For this report, 8 crystals of space group P3m1 were studied. Their volume per atom and Young's modulus, as calculated with PET-OMat-S in UPET 0.3.1, are shown in the table.

| crystal | volume per atom (Å³) | Young's modulus (GPa) |
|---|---|---|
| Co5Ni4Ag | 11.572 | 195 |
| Al3CoAg | 15.601 | 155 |
| Ni3PdSiGe | 12.321 | 143 |
| TaCrN2 | 11.969 | 121 |
| NiAuPd2 | 15.005 | 116 |
| AlGaInP3 | 22.665 | 100 |
| Y2MgAu2Sn | 23.908 | 59 |
| CuAg2Sn | 18.587 | 28 |

Looking at the volume per atom, the two ends of the range are Y2MgAu2Sn with 23.908 Å³ and Co5Ni4Ag with 11.572 Å³. On the whole, the volume per atom tends to be smaller where the Young's modulus is higher. An exception is Al3CoAg: its Young's modulus is higher than that of TaCrN2 (155 GPa against 121 GPa), yet its volume per atom is larger (15.601 Å³ against 11.969 Å³). The 3 crystals that contain nickel have a mean volume per atom of 12.966 Å³, while the others have a mean volume per atom of 18.546 Å³.